Results for crystals that contain cadmium: band gaps

The band gaps shown here for 11 crystals that contain cadmium come from GLLB-SC calculations run in GPAW 26.7.0. Before these calculations, all structures had been relaxed with PBE. The mean atomic mass column comes straight from the chemical formula, not from the calculations.

| crystal | structure | mean atomic mass (u) | band gap (eV) |
|---|---|---|---|
| CdPbTeS | R3m | 120 | 0.8 |
| Cd4TeSe3 | P-43m | 102 | 1.2 |
| Cd2SeS | Ima2 | 84 | 1.6 |
| BaCdAsF | P4/nmm | 86 | 1.7 |
| Cd2SeS | P-4m2 | 84 | 1.7 |
| Zn2Cd2HgS5 | Cm | 72 | 1.9 |
| ZnCd2SeS2 | Imm2 | 72 | 1.9 |
| Mg2Cd2TeSe3 | Cm | 80 | 2.2 |
| MgCd2SeS2 | Imm2 | 65 | 2.7 |
| Al2CdS4 | spinel | 42 | 4.0 |
| Mg3CdF8 | Pm-3m | 28 | 8.5 |

There is a general tendency here: the band gap is mostly smaller where the mean atomic mass is higher. Compare BaCdAsF with Cd2SeS (Ima2). Although the mean atomic mass of BaCdAsF is higher (86 u against 84 u), its band gap is larger, at 1.7 eV against 1.6 eV. The largest band gap in the table belongs to Mg3CdF8, at 8.5 eV, and the smallest band gap belongs to CdPbTeS, at 0.8 eV.